## Crystals of space group P3m1: elastic constant C33, elastic constant C13 and mean nearest-neighbour distance

The following elastic constant C33, elastic constant C13 and mean nearest-neighbour distance values were obtained from UPET calculations with PET-OMat-S. The set comprised 11 crystals of space group P3m1.

```
crystal      C33 (GPa)  C13 (GPa)  mean nearest-neighbour distance (Å)
CaBe2CS         194.31      39.94                                2.030
NbMo2CN2        719.71     182.86                                2.184
ZrHfTaN3        363.46     220.74                                2.236
ZrHf3Nb2N6      359.61     194.30                                2.241
Ga5SbP6         120.60      31.54                                2.405
Zn4Hg2SeS5      119.63      37.81                                2.415
Mn5Co9          264.54     -28.84                                2.429
LiAgCl2          41.90      22.49                                2.441
Mg6TeS5          69.33      36.93                                2.490
MgZn3Se4         98.60      30.35                                2.495
AlGa2In3As6     111.94      25.31                                2.550
```

In most cases, the crystals with the larger mean nearest-neighbour distance showed the lower elastic constant C33. The trend did not hold for AlGa2In3As6 compared with LiAgCl2. Although AlGa2In3As6 had the larger mean nearest-neighbour distance (2.550 Å versus 2.441 Å), its elastic constant C33 (111.94 GPa) was higher than that of LiAgCl2 (41.90 GPa). The elastic constant C33 ranged from 41.90 GPa for LiAgCl2 to 719.71 GPa for NbMo2CN2. The mean elastic constant C33 was 480.93 GPa among the 3 crystals that contain nitrogen and 127.61 GPa among the rest. No conclusion was drawn on whether all listed crystals could be made, since calculations of this kind did not address that, and some were hypothetical.